Maximum shift of a host atom, outward shift of the neighbours and maximum gap near the Fermi level of point defects in crystals that contain gallium

The table lists the maximum shift of a host atom, outward shift of the neighbours and maximum gap near the Fermi level of 10 point defects in crystals that contain gallium. All values were calculated with PBEsol in VASP.

```
crystal	crystal structure	defect	max. shift of a host atom (Å)	mean outward shift of neighbours (Å)	max. gap near the Fermi level (eV)
GaAlN2	P3m1	Al-on-Ga antisite, −2% biaxial strain in the (0001) plane, cell of 36 atoms	0.1	-0.045	3.029
ScAlGaInN4	P2/m	Sc-on-In antisite, cell of 32 atoms	0.1	-0.040	1.932
GaInO3	R3c	In-on-Ga antisite, cell of 40 atoms	0.1	0.116	1.711
Sr2VGaO6	Fm-3m	Sr vacancy, cell of 39 atoms	0.1	0.042	1.544
Al4Ga4AsP7	P3m1	Ga-on-Al antisite (site 1 of 4), cell of 48 atoms	0.0	-0.006	1.048
MgGa2GeN4	Pmm2	Ge-on-Ga antisite, cell of 32 atoms	0.1	-0.060	0.908
VGaHg4O8	F222	Hg vacancy (site 2 of 2), cell of 27 atoms	0.5	0.405	0.813
Al2Ga3Sb3As2	Imm2	Sb-on-As antisite, cell of 30 atoms	0.2	0.140	0.353
GaIn5P6	P-4m2	P vacancy (site 1 of 3), cell of 23 atoms	0.4	-0.188	0.316
AlGa2Sb3	I-4m2	Al vacancy, −1% biaxial strain in the (001) plane, cell of 29 atoms	0.4	-0.375	0.248
```

The maximum gap near the Fermi level and the maximum shift of a host atom tend to move in opposite directions. A larger maximum gap near the Fermi level mostly goes with a smaller maximum shift of a host atom. The Al-on-Ga antisite in GaAlN2 is an exception. Its maximum gap near the Fermi level is larger than that of the Ga-on-Al antisite in Al4Ga4AsP7 (3.029 eV against 1.048 eV). But its maximum shift of a host atom is larger: 0.1 Å against 0.0 Å.